# Crystals of space group P4/mmm that contain molybdenum: calculated Debye temperature, elastic constant C13, volume per atom and Poisson's ratio

Using UPET with PET-OMat-S, I obtained Debye temperature, elastic constant C13, volume per atom and Poisson's ratio for 11 crystals of space group P4/mmm that contain molybdenum. These are listed in the table.

```json
[
  {"crystal": "MoTeO6", "elastic Debye temperature (K)": 720.99, "C13 (GPa)": 4.54, "volume per atom (Å³)": 13.903, "Poisson's ratio": 0.20},
  {"crystal": "K2ZrMoO6", "elastic Debye temperature (K)": 632.31, "C13 (GPa)": 56.06, "volume per atom (Å³)": 13.623, "Poisson's ratio": 0.23},
  {"crystal": "K2HfMoO6", "elastic Debye temperature (K)": 585.65, "C13 (GPa)": 56.66, "volume per atom (Å³)": 13.389, "Poisson's ratio": 0.22},
  {"crystal": "K2TiMoO6", "elastic Debye temperature (K)": 705.58, "C13 (GPa)": 70.49, "volume per atom (Å³)": 12.409, "Poisson's ratio": 0.22},
  {"crystal": "Ti2AlMo", "elastic Debye temperature (K)": 419.45, "C13 (GPa)": 91.80, "volume per atom (Å³)": 16.204, "Poisson's ratio": 0.31},
  {"crystal": "TiMo3", "elastic Debye temperature (K)": 317.43, "C13 (GPa)": 151.08, "volume per atom (Å³)": 15.719, "Poisson's ratio": 0.39},
  {"crystal": "Ta2WMo3", "elastic Debye temperature (K)": 328.21, "C13 (GPa)": 162.13, "volume per atom (Å³)": 16.542, "Poisson's ratio": 0.34},
  {"crystal": "TaCo6Mo", "elastic Debye temperature (K)": 479.05, "C13 (GPa)": 171.17, "volume per atom (Å³)": 11.758, "Poisson's ratio": 0.27},
  {"crystal": "AlIrMo2", "elastic Debye temperature (K)": 402.12, "C13 (GPa)": 185.93, "volume per atom (Å³)": 15.130, "Poisson's ratio": 0.31},
  {"crystal": "Ti2TaRu4Mo", "elastic Debye temperature (K)": 304.48, "C13 (GPa)": 204.59, "volume per atom (Å³)": 15.087, "Poisson's ratio": 0.39},
  {"crystal": "WMoN2", "elastic Debye temperature (K)": 405.05, "C13 (GPa)": 256.34, "volume per atom (Å³)": 10.345, "Poisson's ratio": 0.39}
]
```

Down the group, the Poisson's ratio does not move steadily in either direction: K2TiMoO6 0.22, K2ZrMoO6 0.23, K2HfMoO6 0.22. In most cases a higher Debye temperature goes along with a lower Poisson's ratio. This does not hold for WMoN2 and Ta2WMo3. Although WMoN2 has the higher Debye temperature (405.05 K against 328.21 K), its Poisson's ratio of 0.39 is higher than that of Ta2WMo3, 0.34. Whether every crystal listed here can actually be made is not settled by calculations of this kind. Some are known only on paper.